For 11 films that contain gold, the density of states near the Fermi level and work function were calculated with PBE, using VASP 6.6.1. The results are given in the following table.

| crystal | crystal structure | film | DOS within 0.2 eV of the Fermi level (states/eV per atom) | work function (eV) |
|---|---|---|---|---|
| FeAuSe2(11-20) | R3m | 4.1 Å | 1.10 | 5.3 |
| ZnAuPd2(101) | – | 9 Å, Au at the surface | 0.31 | 5.2 |
| CoAuSe4(010) | P2_1/c | 9.0 Å | 0.64 | 5.1 |
| AuSbTe2(11-20) | R3m | 8.3 Å | 0.57 | 5.0 |
| Ag2Au(10-11) | CdI2 type | 12.0 Å | 0.30 | 4.7 |
| LiAuSn(10-10) | P6_3/mmc | 12.3 Å | 0.32 | 4.6 |
| HfAuPd(110) | – | 10 Å, Au at the surface | 0.48 | 4.5 |
| Co2CuAuSi4(010) | – | 12 Å, Au at the surface | 0.52 | 4.3 |
| ZnGa3Au4(001) | – | 13 Å, Zn at the surface | 0.32 | 4.2 |
| AuPdSn8(100) | C222 | 6.6 Å | 0.39 | 3.9 |
| La2ZnAu(110) | P4/mmm | 5.4 Å | 1.44 | 2.8 |

In this table the work function and the density of states near the Fermi level show no clear relation. The largest work function in the table is that of FeAuSe2(11-20), at 5.3 eV, and the smallest is that of La2ZnAu(110), at 2.8 eV.